Computed density of states near the Fermi level, maximum zone-centre phonon frequency without LO shift and band gap for crystals of space group P2/m

We calculated the density of states near the Fermi level, maximum zone-centre phonon frequency without LO shift and band gap of 6 crystals of space group P2/m with PBEsol, using Quantum ESPRESSO, and collected the results in this table. The mean atomic mass isn't a calculated result. It follows directly from the formula.

| crystal | DOS within 0.2 eV of the Fermi level (states/eV per atom) | max. phonon at Γ, no LO shift (cm⁻¹) | band gap (eV) | mean atomic mass (u) |
|---|---|---|---|---|
| Nb2VRe | 0.749 | 283.6 | 0.000 | 105.7 |
| Al2CuAg | 0.321 | 343.9 | 0.000 | 56.3 |
| NaLiO4 | 0.902 | 1181.3 | 0.000 | 15.7 |
| Al2CuAu | 0.310 | 362.3 | 0.000 | 78.6 |
| PtSnS4 | 0.118 | 371.8 | 0.000 | 73.7 |
| PtSnTe4 | 0.376 | 172.5 | 0.000 | 137.4 |

The highest maximum zone-centre phonon frequency without LO shift in the table belongs to NaLiO4, at 1181.3 cm⁻¹, and the lowest maximum zone-centre phonon frequency without LO shift belongs to PtSnTe4, at 172.5 cm⁻¹. The mean atomic mass and the maximum zone-centre phonon frequency without LO shift mostly move in opposite directions, so a higher mean atomic mass usually means a lower maximum zone-centre phonon frequency without LO shift. Compare Al2CuAu with Al2CuAg. Although the mean atomic mass of Al2CuAu is higher (78.6 u against 56.3 u), its maximum zone-centre phonon frequency without LO shift is higher, at 362.3 cm⁻¹ against 343.9 cm⁻¹.